## Values of isotopically pure lattice thermal conductivity at 300 K, transverse speed of sound and minimum optical phonon frequency across crystals of space group P-4m2

Using UPET at the PET-OMat-S level, we calculated the isotopically pure lattice thermal conductivity at 300 K, transverse speed of sound and minimum optical phonon frequency of 14 crystals of space group P-4m2. The table summarizes the results.

```
crystal    lattice thermal conductivity at 300 K, single isotopes (W/(m K))  transverse speed of sound (km/s)  min. optical phonon at Γ (cm⁻¹)
HgCdTe2                                                                 1.6                             1.452                            26.49
Cd2TeSe                                                                 4.7                             1.618                            39.15
YGaN2                                                                  23.0                             2.579                           160.94
ZnBeS2                                                                 26.0                             3.687                           144.68
In3AsP2                                                                28.0                             2.460                            42.04
Al2SbP                                                                 34.2                             3.211                            95.91
Al3AsP2                                                                40.1                             3.982                            71.45
Al2CO                                                                  46.0                             5.831                           299.87
SiGe3                                                                  53.2                             3.286                            88.36
ScInN2                                                                 56.3                             3.000                           156.37
ScAlGa2N4                                                              62.5                             4.120                           128.11
GaBP2                                                                  76.8                             4.514                           171.45
ScGa5N6                                                                80.1                             3.879                            86.50
B2SbAs                                                                322.7                             4.074                           155.51
```

Crystals with a higher transverse speed of sound tend to have a higher isotopically pure lattice thermal conductivity at 300 K as well. Al2CO departs from this trend: its transverse speed of sound of 5.831 km/s exceeds the 3.879 km/s of ScGa5N6, yet its isotopically pure lattice thermal conductivity at 300 K of 46.0 W/(m K) is lower than the 80.1 W/(m K) of ScGa5N6. With 322.7 W/(m K), B2SbAs shows the highest isotopically pure lattice thermal conductivity at 300 K. HgCdTe2 shows the lowest, with 1.6 W/(m K). A mean isotopically pure lattice thermal conductivity at 300 K of 130.3 W/(m K) is found for the 3 crystals that contain arsenic, against 42.2 W/(m K) for all others. With similar transverse speeds of sound of 4.120 km/s and 4.074 km/s, ScAlGa2N4 and B2SbAs still differ markedly in isotopically pure lattice thermal conductivity at 300 K: 62.5 W/(m K) against 322.7 W/(m K).